Using VASP, the gap between filled and empty levels and defect formation energy of 9 point defects in crystals that contain lead were calculated with PBEsol. The results are set out in the table below.

| crystal | crystal structure | defect | gap between filled and empty levels (eV) | defect formation energy (eV) |
|---|---|---|---|---|
| SnPbSe2 | Cm | Se vacancy (site 4 of 6), cell of 23 atoms | 0.0 | 2.2 |
| Pd3Pb2S2 | R-3m | Pd vacancy, cell of 27 atoms | 0.0 | 0.6 |
| SnPb2Se3 | P-3m1 | Pb vacancy, cell of 23 atoms | 0.0 | 1.5 |
| SiPbC2 | P3m1 | Li interstitial, cell of 37 atoms | 0.0 | 0.7 |
| Si14GePb | P-42m | Si interstitial, cell of 33 atoms | 0.1 | 2.2 |
| HfTiPb2O6 | Pmm2 | Ti-on-Pb antisite, cell of 30 atoms | 0.1 | −1.1 |
| PbF2 | Pnma | F interstitial, cell of 25 atoms | 0.2 | 3.3 |
| Si2PbC3 | P6_3mc | Si-on-Pb antisite, cell of 36 atoms | 0.4 | −4.7 |
| TiSnPb2O6 | Amm2 | O vacancy (site 5 of 5), cell of 29 atoms | 2.0 | 2.8 |

In this table, defect formation energy and gap between filled and empty levels show no clear relation to each other. These are neutral defects, and the energies quoted assume that atoms are exchanged with the pure elements.